This table holds density and formation energy for 19 crystals that contain selenium. The calculations used r2SCAN+rVV10 as implemented in the unnamed code. The mean atomic mass was not computed. It is taken from each formula.

| crystal | structure | mean atomic mass (u) | density (g/cm³) | formation energy (eV/atom) |
|---|---|---|---|---|
| TaW3Te4Se4 | P3m1 | 129.90 | 9.181 | -0.39 |
| WSe2 | R3m | 113.93 | 9.132 | -0.61 |
| Re2Mo2Te7Se | Pm | 128.04 | 8.434 | -0.16 |
| PbSe | Cmcm | 143.09 | 8.364 | -0.64 |
| Pb3TeSeS | P3m1 | 143.37 | 8.039 | -0.62 |
| Pb2SeS | P4/nmm | 131.36 | 7.897 | -0.70 |
| SnPb2Te2Se | P-3m1 | 144.55 | 7.596 | -0.48 |
| Mo2Te3Se | P3m1 | 108.95 | 7.439 | -0.40 |
| Bi3SbTe5Se | Cm | 146.57 | 7.260 | -0.25 |
| GePb3Se4 | Pm | 126.26 | 7.014 | -0.37 |
| PtSnSe4 | Imma | 104.95 | 6.995 | -0.45 |
| NbPtSe2S2 | C2/m | 85.01 | 6.547 | -0.64 |
| Ti3WMo2Se12 | P-62m | 81.50 | 6.317 | -0.93 |
| CdSn2Se2S | P3m1 | 89.97 | 6.076 | -0.52 |
| HfTi2Se6 | P-31m | 83.12 | 5.964 | -1.38 |
| In8MoSe6S | P3m1 | 95.02 | 5.647 | -0.40 |
| HfSn3Se2S6 | C2/m | 73.74 | 5.133 | -0.81 |
| ZnBe3Te2SeS | Cm | 57.33 | 4.707 | -0.69 |
| MgMnSe2 | P-4m2 | 59.30 | 3.888 | -1.19 |

Crystals with a higher mean atomic mass mostly have a higher density as well. Bi3SbTe5Se is an exception. Its mean atomic mass is higher than that of WSe2 (146.57 u against 113.93 u), but its density is lower (7.260 g/cm³ against 9.132 g/cm³). Although its atoms are heavier, Bi3SbTe5Se is less dense than WSe2. Its volume per atom is 33.52 Å³, against 20.72 Å³ for WSe2. Since density is mass per atom over volume per atom, this explains it. SnPb2Te2Se and TaW3Te4Se4 are also an exception. SnPb2Te2Se has the higher mean atomic mass (144.55 u against 129.90 u), but its density is lower: 7.596 g/cm³ against 9.181 g/cm³. SnPb2Te2Se is less dense than TaW3Te4Se4 even with heavier atoms. Each atom takes up 31.60 Å³, against 23.49 Å³ in TaW3Te4Se4. Density is the mean atomic mass over the volume per atom, so the extra room decides it.